### Table of minimum optical phonon frequency and formation energy for crystals that contain germanium

This table gives the minimum optical phonon frequency and formation energy of 10 crystals that contain germanium as calculated with PET-OMAD-S in UPET 0.3.1. The column of mean atomic mass comes from the formula, not from the calculations.

| crystal | mean atomic mass (u) | min. optical phonon at Γ (cm⁻¹) | formation energy (eV/atom) |
|---|---|---|---|
| SiGe5Pb4 (Imm2) | 122 | 12.5 | 0.26 |
| Si2GeSn3 (Imm2) | 81 | 45.4 | 0.11 |
| Sc3Ge2Cl (P-3m1) | 53 | 87.0 | −1.01 |
| GeSn4C5 (R3m) | 61 | 15.9 | 0.87 |
| Si2Ge3Sn (Imm2) | 65 | 60.5 | 0.04 |
| Si4Ge5Sn (Imm2) | 59 | 50.4 | 0.04 |
| Mg2GeSnSe6 (R3) | 71 | 61.7 | −0.57 |
| Hf3Ge3N8 (P-6) | 62 | 60.9 | −0.81 |
| HfPtGe2 (Pmn2_1) | 130 | 54.7 | −0.54 |
| Si5GeC4 (R3m) | 26 | 24.4 | −0.03 |

The highest formation energy in this set belongs to GeSn4C5 (0.87 eV/atom) and the lowest to Sc3Ge2Cl (−1.01 eV/atom). In most pairs of crystals, the one with the higher minimum optical phonon frequency has the lower formation energy. The minimum optical phonon frequency of Si2Ge3Sn is higher than that of Si5GeC4, 60.5 cm⁻¹ compared with 24.4 cm⁻¹, and still its formation energy is higher: 0.04 eV/atom for Si2Ge3Sn, −0.03 eV/atom for Si5GeC4. A mean formation energy of 0.10 eV/atom is found for the 5 crystals that contain tin, compared with −0.43 eV/atom for all others. Si2Ge3Sn and Hf3Ge3N8 have nearly the same minimum optical phonon frequency, 60.5 cm⁻¹ and 60.9 cm⁻¹, but clearly different formation energy: 0.04 eV/atom against −0.81 eV/atom.